### On the density of states near the Fermi level, lattice parameter a, product of resistivity and mean free path and Fermi velocity of crystals of the Cu3Au type

The following table holds calculated density of states near the Fermi level, lattice parameter a, product of resistivity and mean free path and Fermi velocity for 6 crystals of the Cu3Au type. The calculations used PBE and were run in Quantum ESPRESSO.

| crystal | DOS within 0.2 eV of the Fermi level (states/eV per atom) | a (Å) | resistivity × mean free path (×10⁻¹⁶ Ω m²) | mean Fermi velocity (×10⁵ m/s) |
|---|---|---|---|---|
| Pt3Pb | 0.291 | 4.13 | 36.3 | 2.918 |
| Pt3Sn | 0.299 | 4.06 | 32.4 | 2.982 |
| W3Mo | 1.258 | 4.03 | 4.8 | 3.874 |
| AgW3 | 0.556 | 4.01 | 8.5 | 6.191 |
| AgMo3 | 0.628 | 4.00 | 7.6 | 6.135 |
| ZrIr3 | 0.716 | 3.98 | 8.2 | 4.992 |

Of the crystals in the table, Pt3Pb has the largest product of resistivity and mean free path, 36.3 ×10⁻¹⁶ Ω m², and W3Mo the smallest product of resistivity and mean free path, 4.8 ×10⁻¹⁶ Ω m². As a tendency, the density of states near the Fermi level is lower in those crystals whose product of resistivity and mean free path is larger. ZrIr3 and AgMo3 go against this tendency: ZrIr3 has the larger product of resistivity and mean free path of the two (8.2 ×10⁻¹⁶ Ω m² against 7.6 ×10⁻¹⁶ Ω m²), yet its density of states near the Fermi level, 0.716 states/eV per atom, is higher than that of AgMo3, 0.628 states/eV per atom.